Defect formation energy and maximum gap near the Fermi level of zinc vacancies in crystals that contain selenium

The table lists 16 zinc vacancies in crystals that contain selenium together with their defect formation energy and maximum gap near the Fermi level, as calculated with PBEsol in VASP 6.6.1.

<table>
<tr><th>crystal</th><th>crystal structure</th><th>defect</th><th>defect formation energy (eV)</th><th>max. gap near the Fermi level (eV)</th></tr>
<tr><td>ZnHgSeS</td><td>R3m</td><td>Zn vacancy, cell of 27 atoms</td><td>2.387</td><td>0.3</td></tr>
<tr><td>Zn4Cd2Te3Se3</td><td>P3m1</td><td>Zn vacancy (site 1 of 4), cell of 35 atoms</td><td>2.166</td><td>0.3</td></tr>
<tr><td>Zn3HgTe2Se2</td><td>Pmm2</td><td>Zn vacancy (site 3 of 3), cell of 31 atoms</td><td>2.373</td><td>0.4</td></tr>
<tr><td>Zn2InCuSe4</td><td>I-42m</td><td>Zn vacancy, cell of 31 atoms</td><td>2.237</td><td>0.5</td></tr>
<tr><td>Zn2Cd2TeSe3</td><td>P3m1</td><td>Zn vacancy (next to 1 Se and 3 Te), cell of 31 atoms</td><td>2.338</td><td>0.5</td></tr>
<tr><td>ZnSe2</td><td>Pa-3</td><td>Zn vacancy, cell of 23 atoms</td><td>1.829</td><td>0.7</td></tr>
<tr><td>Zn5HgSe6</td><td>Pm</td><td>Zn vacancy (site 1 of 5), cell of 23 atoms</td><td>2.983</td><td>0.8</td></tr>
<tr><td>Zn2CdSe3</td><td>P6_3mc</td><td>Zn vacancy (site 2 of 2), cell of 47 atoms</td><td>3.105</td><td>0.8</td></tr>
<tr><td>ZnCdSe2</td><td>R3m</td><td>Zn vacancy, cell of 27 atoms</td><td>3.170</td><td>0.9</td></tr>
<tr><td>Zn4CdSe4S</td><td>R3m</td><td>Zn vacancy (site 2 of 4), cell of 29 atoms</td><td>3.193</td><td>0.9</td></tr>
<tr><td>Zn5Te3Se2</td><td>R3m</td><td>Zn vacancy (site 1 of 5), cell of 29 atoms</td><td>2.526</td><td>1.0</td></tr>
<tr><td>Zn3CdSeS3</td><td>P3m1</td><td>Zn vacancy (next to 4 S), +3% biaxial strain in the (0001) plane, cell of 31 atoms</td><td>3.871</td><td>1.4</td></tr>
<tr><td>Zn2SeS</td><td>P3m1</td><td>Zn vacancy (next to 1 S and 3 Se), cell of 35 atoms</td><td>3.201</td><td>1.5</td></tr>
<tr><td>Zn3SeS2</td><td>P3m1</td><td>Zn vacancy (site 2 of 6), cell of 35 atoms</td><td>3.594</td><td>1.6</td></tr>
<tr><td>MgZn4SeS4</td><td>R3m</td><td>Zn vacancy (site 1 of 4), cell of 29 atoms</td><td>3.356</td><td>1.6</td></tr>
<tr><td>ZnBeSe2</td><td>R3m</td><td>Zn vacancy, cell of 27 atoms</td><td>2.914</td><td>2.2</td></tr>
</table>

Where the defect formation energy is higher, the maximum gap near the Fermi level is usually larger too. Compare the Zn vacancy in ZnHgSeS with the Zn vacancy in ZnSe2. The defect formation energy is higher for the Zn vacancy in ZnHgSeS (2.387 eV against 1.829 eV), but the maximum gap near the Fermi level of the Zn vacancy in ZnHgSeS is smaller (0.3 eV against 0.7 eV).

For these defects, which are neutral, the energies assume atoms are exchanged with the pure elements.